Below are the volume per atom and density of 10 crystals that contain chlorine, each calculated with PBEsol using the unnamed plane-wave code.

```
crystal           structure  volume per atom (Å³)  density (g/cm³)
K2ICl                P4/mmm                  37.6              2.7
RbFeCl4              P4/mmm                  28.4              2.8
CsSrCl3    cubic perovskite                  35.3              3.1
Cs6Br3ClO              R-3c                  40.5              4.1
CuCl            zinc blende                  18.5              4.4
PaCl4              I4_1/amd                  25.7              4.8
PdPtCl4                  Pc                  24.2              5.1
LiAuAsCl               Pmmn                  19.7              6.6
HfCl2              fluorite                  19.3              7.2
ThNCl                P4/nmm                  18.8              8.3
```

The highest density in the table belongs to ThNCl, at 8.3 g/cm³, and the lowest to K2ICl, at 2.7 g/cm³. The density and the volume per atom tend to move in opposite directions in this table. LiAuAsCl and CuCl do not fit the tendency. With 6.6 g/cm³ against 4.4 g/cm³, LiAuAsCl has the higher density, while its volume per atom of 19.7 Å³ is larger than the 18.5 Å³ of CuCl. Density follows from mean atomic mass divided by volume per atom. For LiAuAsCl the mass, 79 u, exceeds that of CuCl, 49 u, by more than its volume per atom exceeds that of CuCl, so LiAuAsCl ends up the denser crystal. I find another exception in Cs6Br3ClO and RbFeCl4: Cs6Br3ClO has the higher density of the two (4.1 g/cm³ versus 2.8 g/cm³) and still shows a larger volume per atom (40.5 Å³ versus 28.4 Å³). Why is Cs6Br3ClO denser than RbFeCl4 when its volume per atom is larger? Its mean atomic mass is 99 u, against 47 u for RbFeCl4, and that higher mass is enough to outweigh the larger volume.